The values in the following table, the minimum direct gaps of 13 crystals of three elements, were obtained from MS2 calculations in GPAW 26.7.0. The geometries were taken from an earlier relaxation with PBE+D3(BJ), a method different from the one used here. The column with the mean atomic mass comes from the formula of each crystal, not from the calculations.

```
crystal  structure  mean atomic mass (u)  minimum direct gap (eV)
WTeSe         P3m1                130.14                      0.7
TiPbI6          R3                127.06                      1.1
MoTeSe         R3m                100.84                      1.3
WMoSe4       P-6m2                 99.28                      1.3
WSeS         P-3m1                 98.29                      1.8
WSeS           R3m                 98.29                      1.8
HfSeS         P2/m                 96.51                      0.8
InSbSe3        R3m                 94.70                      0.5
TiPbBr6         R3                 91.81                      1.7
Sn2SeS3         Cm                 68.76                      1.5
TiSnS4        P3m1                 49.14                      0.9
Ga4PN3        Imm2                 43.99                      0.4
B4PN3         Imm2                 14.53                      1.7
```

Although the mean atomic mass of WSeS (R3m) (98.29 u) is close to that of HfSeS (96.51 u), their minimum direct gaps differ clearly: 1.8 eV against 0.8 eV. Sorting the crystals by mean atomic mass leaves their minimum direct gap without any recognisable pattern.